# Band gaps across crystals that contain lithium

The table lists the band gaps of 13 crystals that contain lithium, calculated with mBJ in VASP 6.6.1. All calculations use structures relaxed earlier with r2SCAN. Unlike the other columns, the mean atomic mass follows directly from the formula.

| crystal | mean atomic mass (u) | band gap (eV) |
|---|---|---|
| LiScO2 (I4_1/amd) | 21.0 | 5.235 |
| LiTaO3 (R3c) | 47.2 | 5.106 |
| NaLiY2S4 (Cm) | 42.0 | 2.598 |
| LiAlTe2 (I-42d) | 72.3 | 3.056 |
| Li2SbAsO6 (R3) | 30.7 | 5.152 |
| LiGeBO4 (I-4) | 22.1 | 7.029 |
| LiInO2 (I4_1/amd) | 38.4 | 3.696 |
| Li2ZrO3 (C2/c) | 25.5 | 4.949 |
| Li2TaNbO6 (Fm-3m) | 38.4 | 3.031 |
| Cs2LiInCl6 (R-3m) | 60.0 | 4.785 |
| LiAlO2 (I-42d) | 16.5 | 7.274 |
| LiGaTe2 (I-42d) | 83.0 | 2.382 |
| LiInTe2 (I-42d) | 94.2 | 2.172 |

The band gap is largest for LiAlO2 (7.274 eV) and smallest for LiInTe2 (2.172 eV). The band gap tends to be smaller where the mean atomic mass is higher. Cs2LiInCl6 runs against this: its mean atomic mass is higher than that of Li2TaNbO6 (60.0 u against 38.4 u), but its band gap is larger (4.785 eV against 3.031 eV). Another pair runs against the tendency: LiTaO3 has the higher mean atomic mass (47.2 u, against 38.4 u for LiInO2) but the larger band gap (5.106 eV, against 3.696 eV).

Whether every crystal listed can be made is not settled by these calculations. Some are known only on paper.